Crystals that contain zinc compared by density and elastic constant C33

Below are 14 crystals that contain zinc with their density and elastic constant C33, all computed with PET-OMat-S using UPET 0.3.1. Some of these crystals exist only on paper, and calculations of this kind do not show which of them can be made.

```
crystal             density (g/cm³)  C33 (GPa)
MgZn2Se2S (I-4m2)              4.07       77.9
Zn2BeSe2S (P3m1)               4.46      135.4
MgZnTe2 (P-4m2)                4.47       54.0
MgZnCd2Se4 (I-4)               4.77       61.9
Mg3Zn2O5 (R-3m)                4.77      302.5
Zn3HgTe3S (P3m1)               5.83       85.6
Mn2ZnAl (P4/mmm)               6.29      155.0
ZnHgPbSe3 (P3m1)               6.32       58.9
ZnAgAuGeTe4 (I-4)              6.33       52.2
Zn5AlAgSn (R3m)                6.61       80.2
Sr2ZnOsO6 (P4/mmm)             6.70      252.8
Mn3Zn2In (P4/mmm)              7.65       90.8
Zn2AuIrGe2 (R3m)               9.95      120.9
VZn2Au (P4/mmm)               10.41      148.1
```

Here the elastic constant C33 gives no clear indication of the density. The 3 crystals that contain gold have a mean density of 8.90 g/cm³, the others one of 5.63 g/cm³. No crystal in the table exceeds VZn2Au in density (10.41 g/cm³), and none falls below MgZn2Se2S (4.07 g/cm³).